The table below lists the maximum atomic spin moment and maximum gap near the Fermi level of 12 point defects in crystals that contain lithium, as I calculated them with LDA in SIESTA 5.4.2. All calculations start from structures that I relaxed earlier with PBE.

```
crystal     crystal structure                                      defect  max. spin moment of an atom (μB)  max. gap near the Fermi level (eV)
LiBiF6                    R-3                Li vacancy, cell of 31 atoms                             0.103                               2.282
Li2CN2                 I4/mmm                  Si-doped, cell of 45 atoms                             0.485                               1.821
LiSiNO                 Pca2_1                 N vacancy, cell of 31 atoms                             0.283                               2.153
LiC                      Immm                Li vacancy, cell of 31 atoms                             0.115                               3.228
Li2Be2GeS                P4mm         Be-on-Ge antisite, cell of 24 atoms                             0.000                               0.359
LiTa2AgO6                  R3  Ta vacancy (site 2 of 2), cell of 39 atoms                             0.281                               2.038
LiNbO3                    R3c                Nb vacancy, cell of 39 atoms                             0.999                               2.189
Li2ZnSnSe4                I-4                  Fe-doped, cell of 32 atoms                             3.269                               0.666
Li2HfF6                 P-31m                Li vacancy, cell of 26 atoms                             0.090                               7.334
KLiHfN2                 P-4m2                Li vacancy, cell of 29 atoms                             0.093                               1.612
Li6ZnO4              P4_2/nmc            H interstitial, cell of 45 atoms                             0.221                               2.945
Li16Nb2N8O                R-3            N interstitial, cell of 28 atoms                             0.382                               1.240
```

Of the crystals listed, the Li vacancy in Li2HfF6 has the largest maximum gap near the Fermi level (7.334 eV) and the Be-on-Ge antisite in Li2Be2GeS the smallest maximum gap near the Fermi level (0.359 eV). Knowing the maximum atomic spin moment of a crystal in this table tells little about its maximum gap near the Fermi level.